For 10 films that contain tin, the minimum direct gap, electron affinity and ionisation energy were calculated in VASP with r2SCAN+rVV10. The results are tabulated here. The crystal structures were relaxed beforehand with r2SCAN.

| crystal | crystal structure | film | minimum direct gap (eV) | electron affinity (eV) | ionisation energy (eV) |
|---|---|---|---|---|---|
| Cs2SnCl6(111) | Fm-3m | 17.9 Å | 3.28 | 3.834 | 7.1 |
| SiSn(11-20) | wurtzite | 4.2 Å, H-capped | 3.25 | 2.646 | 5.6 |
| SnSiO4(010) | Cmmm | 12.9 Å | 2.21 | 5.436 | 7.6 |
| SnO2(001) | Fd-3m | 8.9 Å | 1.58 | 4.955 | 6.5 |
| BaAg2SnS4(010) | I222 | 10.7 Å | 1.56 | 4.059 | 5.6 |
| GeSnSeS(11-20) | R3m | 8.0 Å | 1.30 | 3.883 | 4.9 |
| Sn4PbSe5(100) | I4/mmm | 8.5 Å | 0.99 | 3.686 | 4.6 |
| BeSnAs2(110) | I-42d | 11.9 Å | 0.99 | 4.586 | 5.2 |
| Si5Sn(010) | Imm2 | 17.8 Å, H-capped | 0.69 | 3.696 | 4.4 |
| Si2GeSnC2(010) | Cm | 6.9 Å | 0.58 | 4.582 | 4.9 |

- The highest ionisation energy belongs to SnSiO4(010), at 7.6 eV. The lowest ionisation energy belongs to Si5Sn(010), at 4.4 eV.
- Where the minimum direct gap is larger, the ionisation energy is usually higher too.
- SiSn(11-20) runs against this: its minimum direct gap is larger than that of SnO2(001) (3.25 eV against 1.58 eV), yet its ionisation energy is lower (5.6 eV against 6.5 eV).
- Cs2SnCl6(111) (3.28 eV) and SiSn(11-20) (3.25 eV) match in minimum direct gap. Their ionisation energy differs: 7.1 eV for Cs2SnCl6(111), 5.6 eV for SiSn(11-20).